For 13 crystals that contain indium, the volume per atom, formation energy and minimum direct gap were calculated with LDA, using VASP. The values are given in the table below. The values of the mean atomic mass follow directly from the chemical formula and are not calculated results.

| crystal | structure | volume per atom (Å³) | formation energy (eV/atom) | mean atomic mass (u) | minimum direct gap (eV) |
|---|---|---|---|---|---|
| GaIn3P4 | P-43m | 23.436 | −0.2505 | 67 | 0.8 |
| GaIn2AsP2 | P3m1 | 23.914 | −0.2511 | 73 | 0.4 |
| Ga7InP8 | P3m1 | 20.242 | −0.3671 | 53 | 0.8 |
| Ga3InN4 | P-43m | 12.021 | −0.6089 | 48 | 1.2 |
| ScGaIn2N4 | R-3m | 11.178 | −0.6359 | 50 | 1.5 |
| In2S3 | I4_1/amd | 23.053 | −0.6682 | 65 | 1.0 |
| Sc3In2N5 | Immm | 11.484 | −1.3503 | 43 | 1.0 |
| Sc3InN4 | Pm-3m | 11.291 | −1.6918 | 38 | 0.6 |
| In2Ge2O7 | C2/m | 12.683 | −1.9822 | 44 | 2.1 |
| AlGaIn2O6 | Cm | 10.965 | −2.2712 | 42 | 2.0 |
| Al2GaInO6 | P-3m1 | 10.010 | −2.7291 | 33 | 3.0 |
| ScAlIn2O6 | P-6m2 | 11.583 | −2.7569 | 40 | 2.6 |
| Ba2GaInO4F2 | I4/mmm | 13.446 | −2.8144 | 56 | 1.4 |

- As a rule, the crystals with the higher mean atomic mass are also those with the larger volume per atom.
- ScGaIn2N4 and ScAlIn2O6 run against this tendency. Although ScGaIn2N4 has the higher mean atomic mass (50 u, compared with 40 u for ScAlIn2O6), its volume per atom of 11.178 Å³ is smaller than the 11.583 Å³ of ScAlIn2O6.
- The volume per atom ranges from 10.010 Å³ for Al2GaInO6 to 23.914 Å³ for GaIn2AsP2.

LDA usually gives volumes slightly smaller than measured, and hence densities slightly too high.